## Change in volume per atom, maximum gap near the Fermi level and distance to the site's neighbours of point defects in crystals that contain gallium

The following table reports the change in volume per atom, maximum gap near the Fermi level and distance to the site's neighbours of 12 point defects in crystals that contain gallium. All values were computed at the PBEsol level with the unnamed code.

| crystal | crystal structure | defect | change in volume (%) | max. gap near the Fermi level (eV) | mean distance to neighbours (Å) |
|---|---|---|---|---|---|
| AlGaSbP | Cm | Zn-doped, −1.5% biaxial strain in the (10-10) plane, cell of 36 atoms | -0.41 | 0.272 | 2.460 |
| GaCd2AgTe4 | I-42m | In-doped, cell of 32 atoms | 1.25 | 0.413 | 2.791 |
| Ga5As3P2 | R3m | Sb-doped, cell of 40 atoms | 1.27 | 0.595 | 2.555 |
| Ga4In2As3P3 | P1 | Al-doped, cell of 36 atoms | -1.12 | 0.683 | 2.432 |
| GaIn3O6 | R3 | Si-doped, cell of 40 atoms | -1.44 | 1.213 | 1.859 |
| GaP | zinc blende | 3.7% Bi | 1.76 | 1.243 | 2.589 |
| Al7GaP8 | Pm | Ge-doped, cell of 32 atoms | 0.89 | 1.358 | 2.436 |
| ScGaInN3 | P3m1 | 8.33% O | 0.72 | 1.509 | 2.257 |
| GaBiTeO6 | P312 | Ge-doped, cell of 54 atoms | 0.66 | 2.051 | 1.913 |
| AlGa2InO6 | R3 | Ge-doped, cell of 40 atoms | 1.17 | 2.334 | 1.993 |
| GaAlN2 | P-4m2 | Si-doped, cell of 32 atoms | -0.34 | 2.757 | 1.783 |
| ScGa2InO6 | R3 | Al-doped, cell of 40 atoms | -1.77 | 2.759 | 1.977 |

Crystals with a larger change in volume per atom tend to have a larger distance to the site's neighbours as well. An exception is Ge-doped AlGa2InO6: its change in volume per atom (1.17 %) is larger than that of Zn-doped AlGaSbP (-0.41 %), yet its distance to the site's neighbours (1.993 Å) is smaller than that of Zn-doped AlGaSbP (2.460 Å). A further exception is found for Ge-doped GaBiTeO6 and Al-doped Ga4In2As3P3. Although Ge-doped GaBiTeO6 has the larger change in volume per atom (0.66 % against -1.12 %), its distance to the site's neighbours is smaller than that of Al-doped Ga4In2As3P3 (1.913 Å against 2.432 Å).